We calculated the volume per atom, formation energy and density of 13 crystals of space group R3m with PBE in VASP 6.6.1. The results are collected in the table below. The mean atomic mass follows from the chemical formula alone, so it is not a calculated result.

```
crystal       volume per atom (Å³)  mean atomic mass (u)  formation energy (eV/atom)  density (g/cm³)
Cd2AgAuSb2                   24.81                   129                       −0.06              8.6
Ag2Au3BrCl4                  28.07                   103                       −0.12              6.1
Hf4TiCN4                     11.45                    83                       −1.60             12.0
CaZnAsI                      31.46                    77                       −0.96              4.1
ZrAgS2                       19.62                    66                       −0.96              5.6
Al5Ga3B2As10                 21.99                    56                       −0.10              4.2
LiBSe2                       18.52                    44                       −0.31              3.9
Si12SnPbC2                   19.27                    43                        0.34              3.7
YSc2Al2P5                    18.55                    39                       −0.99              3.5
YSc4Al2N7                    11.10                    30                       −1.58              4.5
B4As2PN                      11.49                    30                        0.03              4.3
Ti4AlCN4                      9.57                    29                       −1.38              5.0
TiV2Si2C5                    11.42                    27                       −0.05              3.9
```

Of all crystals in the table, CaZnAsI has the largest volume per atom and Ti4AlCN4 the smallest. In general, the volume per atom is larger where the mean atomic mass is higher, although there are exceptions. Hf4TiCN4 and Si12SnPbC2 do not follow this tendency. Hf4TiCN4 has the higher mean atomic mass (83 u against 43 u), but its volume per atom is smaller (11.45 Å³ against 19.27 Å³). If we take the 4 crystals that contain nitrogen, their average volume per atom is 10.90 Å³. The remaining crystals average 21.52 Å³.